## Reading a table of point defects in crystals that contain niobium: density of states near the Fermi level and change in volume per atom

For this exercise we take 13 point defects in crystals that contain niobium and tabulate their density of states near the Fermi level and change in volume per atom. Every value was calculated with LDA, using VASP.

| crystal | crystal structure | defect | DOS within 0.4 eV of the Fermi level (states/eV per atom) | change in volume (%) |
|---|---|---|---|---|
| Ti2Nb2CN3 | I4/mmm | P-doped, cell of 32 atoms | 0.423 | 3.300 |
| Ti2Nb3N5 | P-6m2 | 16.7% Hf | 0.429 | 1.340 |
| TaNbCN | R3m | Cl-doped, cell of 28 atoms | 0.387 | 3.159 |
| HfNbCN | R3m | B-doped, cell of 28 atoms | 0.299 | 1.017 |
| NbSi7C8 | P3m1 | 4.76% Ga | 0.128 | 0.800 |
| Nb6C5 | C2/m | 6.67% B | 0.312 | 0.484 |
| ZrNbCN | R3m | 14.3% S | 0.331 | 3.358 |
| TaNbN2 | Pmm2 | 25% C | 0.329 | 1.238 |
| Nb | bcc | 12.5% Mn | 1.103 | -5.277 |
| Hf3TaNb2N6 | P3m1 | Zr-doped, cell of 48 atoms | 0.299 | 0.173 |
| TiNb3Al2C2 | P3m1 | P-doped, cell of 32 atoms | 0.402 | 2.615 |
| Ti3NbN4 | R-3m | W-doped, cell of 32 atoms | 0.409 | -0.361 |
| Nb5MoN6 | P-6m2 | 5% Bi | 0.302 | 1.897 |

No clear tendency links the changes in volume per atom to the densities of states near the Fermi level of these crystals.